Every value in the table below is a calculated one: VASP was used with r2SCAN to obtain the density and volume per atom of 12 crystals that contain chlorine.

\begin{tabular}{lrrr}
\hline
crystal & structure & density (g/cm³) & volume per atom (Å³) \\
\hline
KNaCl2 & Cmcm & 1.9 & 28.4 \\
NaLi3Cl4 & Pm-3m & 2.1 & 18.1 \\
RbK2SbCl6 & Fm-3m & 2.3 & 36.7 \\
Li2BrCl & Fd-3m & 2.9 & 18.4 \\
Cs3ScCl6 & Fm-3m & 2.9 & 37.4 \\
CsSrCl3 & cubic perovskite & 3.0 & 36.4 \\
CsKLaAgCl6 & F-43m & 3.2 & 32.5 \\
Rb2PdCl6 & Fm-3m & 3.3 & 27.2 \\
LuYCl2F4 & I4/mmm & 3.5 & 24.2 \\
Cs2SnPCl & P-6m2 & 3.6 & 42.1 \\
Cs2AuPCl6 & P4/mmm & 4.3 & 27.6 \\
SrAgSCl & P4/nmm & 4.7 & 23.1 \\
\hline
\end{tabular}

If you compare the volume per atom with the density crystal by crystal, no clear trend appears. To obtain a density, we divide the mean atomic mass by the volume per atom. For a mass in u and a volume in Å³, a factor of 1.6605 converts the result to g/cm³. Averaged over the 5 crystals that contain caesium, the volume per atom is 35.2 Å³. For the remaining crystals the average is 25.2 Å³. The volume per atom ranges from 18.1 Å³ for NaLi3Cl4 up to 42.1 Å³ for Cs2SnPCl.